We have now calculated the band gaps for 10 crystals that contain tellurium, using LDA in GPAW 26.7.0, and the results are collected in the table. Before these calculations, we relaxed all structures with PBE. The mean atomic mass is given by the formula of each crystal and is not an output of the calculations.

\begin{tabular}{lrr}
\hline
crystal & band gap (eV) & mean atomic mass (u) \\
\hline
SrPb2TeO6 (Fm-3m) & 2.00 & 72.56 \\
Ge6Sn3Te3Se2S4 (Cm) & 0.35 & 81.16 \\
Co3NiTe4 (P2/m) & 0.00 & 93.24 \\
AlInTe2 (R-3m) & 0.00 & 99.25 \\
GeTe (rock salt) & 0.41 & 100.11 \\
PdTeSe (C2/m) & 0.00 & 104.33 \\
Sn2TeSe (R-3m) & 0.00 & 111.00 \\
ZnCd2Te3 (P3m1) & 0.38 & 112.17 \\
AuGe2SbTe5 (P3m1) & 0.00 & 122.44 \\
Pb5TeS4 (C2/m) & 0.40 & 129.18 \\
\hline
\end{tabular}

As far as this table goes, the mean atomic mass and the band gap look unrelated.